## Maximum gap near the Fermi level and substitution energy of tin-doped crystals

For 11 tin-doped crystals, the maximum gap near the Fermi level and substitution energy were calculated with r2SCAN+D3(BJ) in VASP, and the results are collected below.

| crystal | crystal structure | defect | max. gap near the Fermi level (eV) | substitution energy (eV) |
|---|---|---|---|---|
| WMoTe2SeS | Cm | Sn-doped, cell of 24 atoms | 0.326 | 3.8 |
| ScAlSe3 | P3m1 | Sn-doped, cell of 35 atoms | 1.123 | 2.2 |
| Al4Se3S | P3m1 | Sn-doped, cell of 32 atoms | 1.405 | 1.9 |
| GaIn2Se3 | P1 | Sn-doped, cell of 36 atoms | 0.607 | 1.6 |
| SiS2 | Ibam | Sn-doped, cell of 48 atoms | 2.805 | 1.5 |
| Bi4As2Se3 | P-3m1 | Sn-doped, cell of 36 atoms | 0.485 | 1.3 |
| BiI | C2/m | Sn-doped, cell of 24 atoms | 0.362 | 0.8 |
| Sb2AsS2 | C2/m | Sn-doped, cell of 30 atoms | 0.252 | 0.8 |
| GeBiTe3 | P-31m | Sn-doped, cell of 30 atoms | 0.295 | 0.2 |
| SbBr3 | R-3 | Sn-doped, cell of 32 atoms | 1.715 | 0.0 |
| GeS2 | P4_2/nmc | Sn-doped, cell of 24 atoms | 1.521 | 0.0 |

Sorting the crystals by substitution energy leaves their maximum gap near the Fermi level without any recognisable pattern. If we separate the 3 crystals that contain bismuth from the rest, their mean maximum gap near the Fermi level is 0.381 eV, compared with 1.219 eV for the rest. The largest maximum gap near the Fermi level belongs to Sn-doped SiS2 (2.805 eV) and the smallest to Sn-doped Sb2AsS2 (0.252 eV). Here the defects carry no charge, and the energies refer to exchanging atoms with the pure elements.